**Mean nearest-neighbour distance, density of states near the Fermi level, band gap and surface energy of films that contain phosphorus**

The table we put together listed the mean nearest-neighbour distance, density of states near the Fermi level, band gap and surface energy of 7 films that contain phosphorus, all calculated with PBE in Quantum ESPRESSO 7.5.

| crystal | crystal structure | film | mean nearest-neighbour distance (Å) | DOS within 0.2 eV of the Fermi level (states/eV per atom) | band gap (eV) | surface energy (J/m²) |
|---|---|---|---|---|---|---|
| InP(001) | rock salt | 13.6 Å | 2.74 | 0.57 | 0.0 | 0.4 |
| ScP(001) | rock salt | 10.6 Å | 2.62 | 0.12 | 0.0 | 0.7 |
| HfP(001) | rock salt | 13.1 Å | 2.56 | 0.48 | 0.0 | 0.7 |
| Zr2CoP(010) | P2_1/m | 3.6 Å | 2.37 | 1.01 | 0.0 | 1.9 |
| MoP2(010) | Cmc2_1 | 5.6 Å | 2.29 | 0.59 | 0.0 | 1.3 |
| MnP(100) | Pnma | 10.4 Å | 2.28 | 0.65 | 0.0 | 2.4 |
| Ti2PN(11-20) | R-3m | 4.8 Å | 2.19 | 0.53 | 0.0 | 1.6 |

Of all the crystals, MnP(100) had the highest surface energy, 2.4 J/m², and InP(001) had the lowest surface energy, 0.4 J/m². When we lined up mean nearest-neighbour distance against surface energy, the crystals with a larger mean nearest-neighbour distance mostly had a lower surface energy, though not in every case.

Take Zr2CoP(010) and MoP2(010). Zr2CoP(010) had a larger mean nearest-neighbour distance (2.37 Å vs. 2.29 Å) but a higher surface energy (1.9 J/m² vs. 1.3 J/m²), which went against the trend. For MoP2(010) and MnP(100) the mean nearest-neighbour distance was practically the same (2.29 Å and 2.28 Å), while the surface energy was not, with 1.3 J/m² for MoP2(010) and 2.4 J/m² for MnP(100).